## Crystals of space group I-43m: calculated volume per atom and density

We compute the volume per atom and density of 12 crystals of space group I-43m with PBE, using VASP 6.6.1, and collect the results in the table below. We obtain the mean atomic mass from the chemical formula, not from the calculations.

| crystal | volume per atom (Å³) | density (g/cm³) | mean atomic mass (u) |
|---|---|---|---|
| C4S | 8.9 | 3.0 | 16.02 |
| Na7H | 32.4 | 1.0 | 20.24 |
| AlN | 13.1 | 2.6 | 20.49 |
| Si4O | 15.4 | 2.8 | 25.67 |
| PdB4 | 10.6 | 4.7 | 29.93 |
| MnO | 17.2 | 3.4 | 35.47 |
| ZnO | 15.5 | 4.4 | 40.69 |
| Zn3Sb4O6F6 | 15.1 | 5.2 | 47.01 |
| Zr3PdSe4 | 19.0 | 7.6 | 87.00 |
| Sn4C | 26.7 | 6.1 | 97.37 |
| WSe4 | 34.0 | 4.9 | 99.94 |
| Cs4In | 90.3 | 2.4 | 129.29 |

Cs4In has the largest volume per atom in the table (90.3 Å³), and C4S has the smallest volume per atom (8.9 Å³). A larger volume per atom mostly goes with a higher mean atomic mass in this set. Compared with Zn3Sb4O6F6, Na7H has a larger volume per atom (32.4 Å³ against 15.1 Å³), yet a lower mean atomic mass (20.24 u against 47.01 u), contrary to the trend.